**Films that contain tellurium: ionisation energy and electron affinity**

In this table, 9 films that contain tellurium appear with their ionisation energy and electron affinity. None of the numbers were measured. All were calculated with PBEsol in Quantum ESPRESSO.

| crystal | crystal structure | film | ionisation energy (eV) | electron affinity (eV) |
|---|---|---|---|---|
| Hg4TeSeS2(010) | Cm | 6.5 Å | 5.30 | 4.5 |
| Pb3TeSe2(110) | I4/mmm | 12.5 Å | 4.45 | 3.7 |
| GeSb2Te4(0001) | R-3m | 12.9 Å | 4.29 | 4.0 |
| HgTe(10-10) | P3_121 | 10.4 Å | 4.86 | 4.5 |
| CaZnTe2(110) | – | 9 Å, Zn at the surface | 5.60 | 5.5 |
| LiAgTe(110) | half-Heusler | 11.5 Å | 4.33 | 3.2 |
| RuSbTe(001) | P2_1/c | 6.1 Å | 4.69 | 4.7 |
| SnTe(001) | rock salt | 6.3 Å | 3.87 | 3.4 |
| GeSnTe2(010) | Cm | 8.6 Å | 4.52 | 4.1 |

Of all entries, CaZnTe2(110) has the highest ionisation energy (5.60 eV) and SnTe(001) the lowest (3.87 eV). Across the table, a higher ionisation energy is mostly found in crystals whose electron affinity is larger. One exception is RuSbTe(001): its electron affinity is larger than that of Hg4TeSeS2(010) (4.7 eV against 4.5 eV), yet its ionisation energy is lower, at 4.69 eV against 5.30 eV.